Computed Poisson's ratio, estimated Vickers hardness and volume per atom across crystals that contain germanium

Below are 7 crystals that contain germanium with their Poisson's ratio, estimated Vickers hardness and volume per atom, as calculated in UPET 0.3.1 with PET-MAD-S 1.6.

```
crystal   structure  Poisson's ratio  estimated Vickers hardness (GPa)  volume per atom (Å³)
SiGe5          P2_1             0.20                                 7                  20.4
SiGe           Pmma             0.24                                 7                  21.4
Ge4Sn          Imm2             0.26                                 5                  25.4
Si5Ge2C5       Pmm2             0.27                                14                  12.2
GeSn2C          R3m             0.28                                 5                  21.9
SiGeSn6       P-4m2             0.29                                 3                  31.8
Ge3N4        P6_3/m             0.31                                12                  12.3
```

Of all crystals in the table, SiGeSn6 has the largest volume per atom (31.8 Å³) and Si5Ge2C5 the smallest volume per atom (12.2 Å³). There is a rough trend that the volume per atom is smaller where the estimated Vickers hardness is higher. If we split the table, the 3 crystals that contain tin average 26.4 Å³ in volume per atom, and the remaining ones 16.6 Å³.